Listed below are 19 crystals of three elements with their elastic constant C12, minimum optical phonon frequency and Young's modulus, each worked out in VASP with PBEsol.

```
crystal,structure,C12 (GPa),min. optical phonon at Γ (cm⁻¹),Young's modulus (GPa)
NbNiSi,half-Heusler,143.59,263,204.4
TiMoN2,P-3m1,196.76,234,561.1
NbVMo2,P4/mmm,213.94,193,226.2
ZnNiCu2,P4/mmm,145.83,168,190.5
GaInN2,I-42d,130.01,138,195.4
CdCuO2,P-4m2,213.05,137,85.9
Zr2TiSi2,P4/mbm,75.81,126,241.3
AlRu2Mo,P4/mmm,203.70,117,277.4
CoSbS,P2_13,58.20,113,226.9
Zr4TaC5,I4/mmm,161.04,111,453.9
Lu3InN,Pm-3m,46.76,109,188.0
Na2HgO2,I4/mmm,18.92,104,58.8
YCdPt,I4mm,93.33,89,91.5
PbCN2,R-3m,41.61,88,51.0
BaCa2Sb2,P-3m1,25.77,72,44.2
LiRuN,P6_3mc,212.33,53,94.8
Zn2CdSb2,P-3m1,45.61,48,50.4
In2CdTe4,I-4,18.91,45,36.3
Tl4SnS4,P-43m,23.92,11,11.4
```

No crystal here goes above the minimum optical phonon frequency of NbNiSi, which is 263 cm⁻¹, or below that of Tl4SnS4, which is 11 cm⁻¹. If you sort the crystals by Young's modulus, the minimum optical phonon frequency generally climbs along with it, if not at every single step.

Not every crystal fits, though. Zr4TaC5 has a higher Young's modulus than ZnNiCu2 (453.9 GPa against 190.5 GPa), yet a lower minimum optical phonon frequency (111 cm⁻¹ against 168 cm⁻¹). AlRu2Mo is a further exception. Its Young's modulus is higher than that of NbNiSi (277.4 GPa against 204.4 GPa), yet its minimum optical phonon frequency is lower than that of NbNiSi (117 cm⁻¹ against 263 cm⁻¹). The mean minimum optical phonon frequency is 181 cm⁻¹ among the 3 crystals that contain molybdenum, compared with 105 cm⁻¹ among the rest.